Below are 11 films that contain sulfur with their minimum direct gap, electron affinity and surface energy, each calculated with AM05 using SIESTA 5.4.2.

```
crystal           crystal structure    film  minimum direct gap (eV)  electron affinity (eV)  surface energy (J/m²)
Cd2SeS(11-20)                   R3m   8.4 Å                     1.72                     4.2                  0.327
Hg2TeS(11-20)                   R3m   8.8 Å                     0.99                     4.1                  0.160
Cd3TeSeS(010)                    Cm   8.7 Å                     1.68                     4.0                  0.274
ZnCd2SeS2(11-20)               P3m1   8.3 Å                     1.98                     3.9                  0.399
ZnHgS2(11-20)                   R3m   5.9 Å                     1.89                     3.7                  0.375
Zn3Cd2S5(11-20)                 R3m   3.9 Å                     2.91                     3.3                  0.331
NaBiSeS(11-20)                  R3m   8.2 Å                     1.84                     2.9                  0.431
Zn5TeSe2S2(100)               I-4m2   4.0 Å                     2.28                     2.8                  0.348
MgS(001)                  rock salt  10.4 Å                     3.20                     2.6                  0.491
KYS2(11-20)                    R-3m   4.0 Å                     3.18                     1.9                  0.529
Na4SeS(101)                  P4/mmm  11.5 Å                     2.42                     1.3                  0.241
```

The minimum direct gap ranges from 0.99 eV for Hg2TeS(11-20) to 3.20 eV for MgS(001). The electron affinity and the minimum direct gap mostly run in opposite directions: a larger electron affinity usually comes with a smaller minimum direct gap. ZnCd2SeS2(11-20) runs against this trend. Its electron affinity is larger than that of NaBiSeS(11-20) (3.9 eV against 2.9 eV), yet its minimum direct gap is larger (1.98 eV against 1.84 eV). Among the crystals that contain tellurium, 3 in number, the minimum direct gap averages 1.65 eV. Among the rest it averages 2.39 eV.